## Results for films that contain tellurium: band gap, mean nearest-neighbour distance and ionisation energy

We calculate the band gap, mean nearest-neighbour distance and ionisation energy of 11 films that contain tellurium with PBEsol in GPAW, and the table below gives the results.

\begin{tabular}{lrrrrr}
\hline
crystal & crystal structure & film & band gap (eV) & mean nearest-neighbour distance (Å) & ionisation energy (eV) \\
\hline
Zn2TeS(10-10) & – & 7 Å, S at the surface & 1.8 & 2.36 & 5.86 \\
ZnCd2Te3(11-20) & P3m1 & 9.0 Å & 1.5 & 2.68 & 5.27 \\
NaLiGa2Te4(100) & I-4 & 6.8 Å & 1.4 & 2.62 & 5.13 \\
AlInTeC(11-20) & R3m & 3.6 Å & 0.9 & 2.17 & 5.07 \\
NaGaTe2(101) & I4/mcm & 7.8 Å & 1.1 & 2.73 & 4.99 \\
Ca2Ge2Te3Se3(010) & Cm & 4.8 Å & 1.3 & 2.63 & 4.98 \\
NaBiTe2(11-20) & R3m & 10.5 Å & 1.0 & 2.92 & 4.97 \\
GeTe(11-20) & R3m & 12.5 Å & 0.5 & 2.79 & 4.68 \\
Pb3TeSe2(010) & C2/c & 13.2 Å & 0.5 & 2.91 & 4.67 \\
CaTe(001) & rock salt & 18.9 Å & 1.5 & 3.12 & 4.63 \\
Sn2TeSe(11-20) & R-3m & 8.7 Å & 0.5 & 2.82 & 4.53 \\
\hline
\end{tabular}

The mean nearest-neighbour distance is largest for CaTe(001), at 3.12 Å, and smallest for AlInTeC(11-20), at 2.17 Å. The mean nearest-neighbour distance tends to fall as the ionisation energy rises: where the ionisation energy is higher, the mean nearest-neighbour distance is mostly smaller. The tendency does not hold for ZnCd2Te3(11-20) and AlInTeC(11-20). Although ZnCd2Te3(11-20) has the higher ionisation energy of the two, 5.27 eV against 5.07 eV, its mean nearest-neighbour distance of 2.68 Å is larger than the 2.17 Å of AlInTeC(11-20).